# Results for the volume per atom and maximum zone-centre phonon frequency without LO shift of crystals of space group R-3

The table lists the volume per atom and maximum zone-centre phonon frequency without LO shift of 13 crystals of space group R-3, calculated with PBEsol in the unnamed code.

| crystal | volume per atom (Å³) | max. phonon at Γ, no LO shift (cm⁻¹) |
|---|---|---|
| AlGaO3 | 9.124 | 702.93 |
| ZnGeO3 | 9.908 | 675.93 |
| MgTiO3 | 10.203 | 701.58 |
| GaInO3 | 11.165 | 633.35 |
| CaTiO3 | 11.932 | 691.25 |
| CdSnO3 | 12.975 | 596.21 |
| SrTiO3 | 12.998 | 688.96 |
| CdPtF6 | 13.997 | 599.65 |
| BaTiO3 | 14.041 | 681.35 |
| MgTiF6 | 14.263 | 664.33 |
| RbBiF6 | 17.461 | 535.17 |
| Ni5AuSn6 | 17.620 | 258.19 |
| MgSnSe3 | 24.308 | 251.49 |

In general, a higher maximum zone-centre phonon frequency without LO shift went together with a smaller volume per atom, although not in every case. The tendency did not hold for CaTiO3 compared with ZnGeO3: with a higher maximum zone-centre phonon frequency without LO shift (691.25 cm⁻¹ against 675.93 cm⁻¹), CaTiO3 had a larger volume per atom, 11.932 Å³ against 9.908 Å³. SrTiO3 and GaInO3 formed a further exception: the maximum zone-centre phonon frequency without LO shift of SrTiO3 was higher (688.96 cm⁻¹ against 633.35 cm⁻¹), whereas its volume per atom was larger (12.998 Å³ against 11.165 Å³). Of the crystals listed, MgSnSe3 had the largest volume per atom (24.308 Å³) and AlGaO3 the smallest (9.124 Å³). In the series MgTiO3 10.203 Å³, CaTiO3 11.932 Å³, SrTiO3 12.998 Å³, BaTiO3 14.041 Å³, where only one element changed down its group, the volume per atom grew with each step.